For 11 crystals that contain oxygen, the table gives the refractive index and elastic constant C13. These are calculated values, obtained with PBEsol in VASP 6.6.1.

```
crystal     structure  long-wavelength refractive index  C13 (GPa)
Al2MoO6         P-31m                              2.53     162.44
ZrO2         I4_1/amd                              2.12     143.31
ScTaGe2O8       I-4m2                              2.18     142.55
YTaGe2O8        I-4m2                              2.13     130.94
MgZnO2       I4_1/amd                              2.05     127.98
Sc2GaInO6          R3                              2.17     121.05
LaNbSiGeO8      I-4m2                              2.17     112.18
LuAlGa2O6          R3                              2.03     107.16
BaTaSbO6         P312                              1.96      50.57
LiYO2        P6_3/mmc                              1.86      48.18
BaWO4          I4_1/a                              1.89      43.93
```

The refractive index mostly follows the elastic constant C13. Crystals whose elastic constant C13 is higher generally show a higher refractive index. The trend does not hold for ZrO2 compared with Sc2GaInO6. Although ZrO2 has the higher elastic constant C13, 143.31 GPa against 121.05 GPa, its refractive index of 2.12 is lower than the 2.17 of Sc2GaInO6. The refractive index spans a range from 1.86 for LiYO2 up to 2.53 for Al2MoO6, which mark the lowest and highest values in the set.